Computed density of states near the Fermi level and maximum atomic spin moment of selected point defects in crystals that contain phosphorus

For each of 11 point defects in crystals that contain phosphorus, the table records the density of states near the Fermi level and maximum atomic spin moment as calculated with r2SCAN in the unnamed code. The calculations start from structures relaxed beforehand with PBEsol.

| crystal | crystal structure | defect | DOS within 0.4 eV of the Fermi level (states/eV per atom) | max. spin moment of an atom (μB) |
|---|---|---|---|---|
| FeP | Pnma | Fe vacancy, cell of 31 atoms | 0.20 | 1.127 |
| BaMn2P2 | I4/mmm | Se-doped, cell of 25 atoms | 0.56 | 1.874 |
| MnP | Pnma | Mn vacancy, cell of 31 atoms | 0.45 | 1.941 |
| FeNiP | P-62m | Fe-on-Ni antisite, cell of 27 atoms | 0.59 | 2.069 |
| CsMn2P2 | I4/mmm | Mn vacancy, cell of 24 atoms | 0.43 | 2.104 |
| CaZnNiP2 | I-4m2 | Fe-doped, cell of 25 atoms | 0.37 | 2.228 |
| MnIrB2P2 | P1 | S-doped, cell of 36 atoms | 0.27 | 2.751 |
| Cr5P4I4 | P3m1 | Te-doped, cell of 26 atoms | 0.27 | 2.752 |
| Mn2CoNiP2 | P2_1/m | 25% Fe | 0.50 | 2.868 |
| Mn2PtRuP2 | Pmn2_1 | 12.5% Co | 0.37 | 3.392 |
| MnNiP | P-62m | P vacancy (next to 3 Mn and 6 Ni), cell of 26 atoms | 0.49 | 3.416 |

Across the table, the maximum atomic spin moment does not follow the density of states near the Fermi level in any evident way. In this table the largest maximum atomic spin moment belongs to the P vacancy in MnNiP (3.416 μB) and the smallest to the Fe vacancy in FeP (1.127 μB).